### Band gaps across crystals of space group P3m1 that contain selenium

The table below lists the band gaps of 16 crystals of space group P3m1 that contain selenium, calculated with LDA in Elk 10.4.9. All structures were first relaxed with rev-vdW-DF2, and the properties were then calculated on those geometries. The mean atomic mass needs no calculation of this kind, since it is fixed by the formula of each crystal. The band gaps obtained with LDA are generally lower than those found by measurement.

| crystal | mean atomic mass (u) | band gap (eV) |
|---|---|---|
| VMoTe3Se | 101.44 | 0.00 |
| Hf3TaTe6Se2 | 136.66 | 0.00 |
| W3MoTe4Se4 | 122.81 | 0.26 |
| ZnPbSe2 | 107.63 | 0.49 |
| PtMoTe3Se | 125.47 | 0.00 |
| WMoTe2SeS | 107.67 | 0.50 |
| W2TeSe3 | 122.03 | 0.81 |
| TaMoTeSe3 | 106.90 | 0.00 |
| W2Mo2TeSe7 | 103.33 | 0.67 |
| PdWSeS3 | 77.57 | 0.00 |
| MoSnSe4 | 88.42 | 0.00 |
| HgPbSe2 | 141.43 | 0.31 |
| CdPbSe2 | 119.39 | 0.76 |
| Mo2Te3Se | 108.95 | 0.55 |
| Zr2SeS3 | 59.60 | 0.35 |
| TaMoSe2S2 | 83.16 | 0.00 |

Replacing one element by the next one down its group does not change the band gap in a single direction: ZnPbSe2 0.49 eV, CdPbSe2 0.76 eV, HgPbSe2 0.31 eV. Whatever the band gap, the mean atomic mass varies without any evident dependence on it in this set. A mean band gap of 0.00 eV is found for the 3 crystals that contain tantalum, compared with 0.36 eV for all other entries.